The band gap and volume per atom given here for 19 crystals of three elements came from PBEsol calculations run in the unnamed code. The mean atomic mass in the table was not a result of the calculations but followed from the formula.

```
crystal                    band gap (eV)  volume per atom (Å³)  mean atomic mass (u)
NaVS3 (cubic perovskite)             0.0                  19.0                    34
Ti2AlN (P6_3/mmc)                    0.0                  12.9                    34
V4GaS8 (F-43m)                       0.0                  16.5                    41
Sr2BiSb2 (Immm)                      0.0                  32.4                   126
Ti3MoB4 (Pm)                         0.0                  10.2                    35
Ga2PN (R3m)                          0.0                  15.6                    46
RhAgO2 (R-3m)                        0.4                  12.5                    61
Sn4SeS3 (P2_1)                       0.6                  24.0                    81
BaSnO3 (cubic perovskite)            0.9                  14.0                    61
CaCd2P2 (P-3m1)                      0.9                  21.6                    65
ZnCd7S8 (P3m1)                       1.2                  23.9                    69
Mg2NbN3 (C2/c)                       1.3                  12.2                    31
Cs2MnCl6 (Fm-3m)                     1.5                  28.8                    59
LuAgSe2 (R-3m)                       1.5                  22.3                   110
TiAl2O5 (Cmcm)                       3.0                  10.2                    23
Sc3Al5N8 (Cm)                        3.1                  11.7                    24
BaZrO3 (I4/mcm)                      3.3                  14.6                    55
HfSiO4 (I4_1/amd)                    5.4                  10.8                    45
KMgF3 (cubic perovskite)             7.1                  12.7                    24
```

The 3 crystals that contain titanium averaged 11.1 Å³ in volume per atom, while all other crystals averaged 18.3 Å³. Where the volume per atom was larger, the mean atomic mass was mostly higher too. An example that did not follow was NaVS3 against RhAgO2. The volume per atom was 19.0 Å³ for NaVS3 and 12.5 Å³ for RhAgO2, yet the mean atomic mass of NaVS3 (34 u) was lower than that of RhAgO2 (61 u). With PBEsol, calculated band gaps usually came out smaller than measured values.